## Table of density and lattice parameter a for crystals of space group I4/mmm that contain fluorine

Using the chgnet package with CHGNet 0.3.0, density and lattice parameter a were calculated for 6 crystals of space group I4/mmm that contain fluorine. The table gives the results. The column for mean atomic mass is taken from the formula of each crystal.

```
crystal       density (g/cm³)  a (Å)  mean atomic mass (u)
K2MgCrF6                 3.10  5.768                  26.8
CrIn2F4                  4.60  4.074                  51.1
MnIn2F4                  4.84  4.291                  51.5
In2FeF4                  4.96  4.140                  51.6
In2CdF4                  5.14  4.566                  59.7
Ba2Fe2Se2OF2             5.50  4.241                  66.5
```

Of all entries, K2MgCrF6 has the largest lattice parameter a (5.768 Å) and CrIn2F4 the smallest (4.074 Å). Plotted against each other, density and lattice parameter a show no clear pattern for these crystals.